Table of Poisson's ratio, elastic constant C44, volume per atom and elastic constant C11: crystals that contain antimony

Here are the Poisson's ratio, elastic constant C44, volume per atom and elastic constant C11 of 10 crystals that contain antimony. None of these values is taken from experiment: each comes from my own PET-OMat-S calculation in UPET.

```json
[
  {"crystal": "Rb3SbSe4", "structure": "I-42m", "Poisson's ratio": 0.4205, "C44 (GPa)": 2.2, "volume per atom (Å³)": 48.740, "C11 (GPa)": 16.0},
  {"crystal": "Cd3Sb2", "structure": "Pn-3m", "Poisson's ratio": 0.4699, "C44 (GPa)": 3.2, "volume per atom (Å³)": 32.277, "C11 (GPa)": 42.0},
  {"crystal": "AlIn2Sb2P", "structure": "P3m1", "Poisson's ratio": 0.2794, "C44 (GPa)": 20.4, "volume per atom (Å³)": 30.875, "C11 (GPa)": 78.9},
  {"crystal": "PbSb", "structure": "rock salt", "Poisson's ratio": 0.4093, "C44 (GPa)": 0.9, "volume per atom (Å³)": 32.287, "C11 (GPa)": 78.9},
  {"crystal": "SrHfSb2", "structure": "R-3m", "Poisson's ratio": 0.2827, "C44 (GPa)": 43.1, "volume per atom (Å³)": 30.240, "C11 (GPa)": 84.1},
  {"crystal": "Ca3Ag3Sb2P", "structure": "P-6", "Poisson's ratio": 0.2677, "C44 (GPa)": 32.9, "volume per atom (Å³)": 23.547, "C11 (GPa)": 87.3},
  {"crystal": "Al4GaSb2As3", "structure": "R3m", "Poisson's ratio": 0.2590, "C44 (GPa)": 29.0, "volume per atom (Å³)": 26.088, "C11 (GPa)": 102.4},
  {"crystal": "KSbSO2", "structure": "P4mm", "Poisson's ratio": 0.2632, "C44 (GPa)": 25.9, "volume per atom (Å³)": 19.521, "C11 (GPa)": 118.4},
  {"crystal": "GdNiSb", "structure": "half-Heusler", "Poisson's ratio": 0.2379, "C44 (GPa)": 45.5, "volume per atom (Å³)": 21.898, "C11 (GPa)": 180.6},
  {"crystal": "Zr4Co4Sb3As", "structure": "P-43m", "Poisson's ratio": 0.2482, "C44 (GPa)": 69.8, "volume per atom (Å³)": 18.358, "C11 (GPa)": 267.9}
]
```

- In most cases, the crystal with the larger volume per atom has the lower elastic constant C11.
- The tendency does not hold for PbSb and Cd3Sb2: although the volume per atom of PbSb (32.287 Å³) is larger than that of Cd3Sb2 (32.277 Å³), the elastic constant C11 of PbSb (78.9 GPa) is higher than that of Cd3Sb2 (42.0 GPa).
- I find the largest volume per atom for Rb3SbSe4 (48.740 Å³) and the smallest for Zr4Co4Sb3As (18.358 Å³).